Films with (11-20) faces: calculated electron affinity, mean nearest-neighbour distance, ionisation energy and band gap

The following table gives calculated values for the electron affinity, mean nearest-neighbour distance, ionisation energy and band gap of 10 films with (11-20) faces. The calculations were carried out in Quantum ESPRESSO with PBEsol.

```
crystal           crystal structure                    film  electron affinity (eV)  mean nearest-neighbour distance (Å)  ionisation energy (eV)  band gap (eV)
MgZn2O3(11-20)                 P3m1                   9.7 Å                    4.06                               1.9237                     5.7          1.621
Ca2SbCl(11-20)                 P3m1                   9.2 Å                    2.79                               2.8098                     4.1          1.300
ZnCdHgSe3(11-20)               P3m1                   8.4 Å                    4.45                               2.5021                     5.6          1.123
KCaCO3F(11-20)                P-6m2                   5.1 Å                    1.65                               1.7719                     5.7          4.068
AlIn2As3(11-20)                P3m1                   4.2 Å                    3.67                               2.5009                     5.3          1.623
GaInN2(11-20)                     –  8 Å, In at the surface                    4.69                               1.9577                     5.4          0.757
SrAl2InSb(11-20)               P3m1                   4.5 Å                    3.47                               2.8206                     4.0          0.539
In5Sb2As3(11-20)                R3m                   4.4 Å                    3.68                               2.6346                     5.0          1.297
Zn4HgS5(11-20)                  R3m                   7.7 Å                    4.14                               2.2906                     6.0          1.810
Cd3TeSe2(11-20)                P3m1                   8.8 Å                    4.23                               2.6247                     5.5          1.293
```

In most cases, a crystal whose ionisation energy is higher has a mean nearest-neighbour distance that is smaller. The trend does not hold for ZnCdHgSe3(11-20) and GaInN2(11-20). Although the ionisation energy of ZnCdHgSe3(11-20) is higher (5.6 eV compared with 5.4 eV), its mean nearest-neighbour distance of 2.5021 Å is larger than the 1.9577 Å of GaInN2(11-20).

It is useful to divide the table into two groups. For the 3 crystals that contain antimony, the mean ionisation energy is 4.4 eV. For the other crystals it is 5.6 eV. The ionisation energy ranges from 4.0 eV for SrAl2InSb(11-20) to 6.0 eV for Zn4HgS5(11-20).